I calculated the energy above the bulk, electron affinity and ionisation energy of 9 sheets that contain bromine with PBE+D3(BJ), using VASP 6.6.1, and the values are collected below.

| crystal | form | energy above the bulk (J/m²) | electron affinity (eV) | ionisation energy (eV) |
|---|---|---|---|---|
| YBr3 | 2 layers | 0.181 | 3.6 | 7.403 |
| CaCdBr4 | single layer | 0.195 | 4.0 | 7.382 |
| MgGeBr6 | 2 layers | 0.208 | 5.6 | 7.068 |
| CdGeBr6 | 2 layers | 0.208 | 5.5 | 6.913 |
| ScAgBr4 | single layer | 0.222 | 4.6 | 5.952 |
| NiBr2 | 2 layers | 0.265 | 5.2 | 5.906 |
| NbSeSBr2 | 2 layers | 0.309 | 3.8 | 5.152 |
| MoTe4Br | 2 layers | 0.429 | 4.0 | 4.868 |
| CrBr2 | 2 layers | 0.260 | 4.4 | 4.734 |

Knowing the electron affinity of a crystal here says little about its energy above the bulk. The largest electron affinity I found is that of MgGeBr6 (5.6 eV). The smallest electron affinity is that of YBr3 (3.6 eV).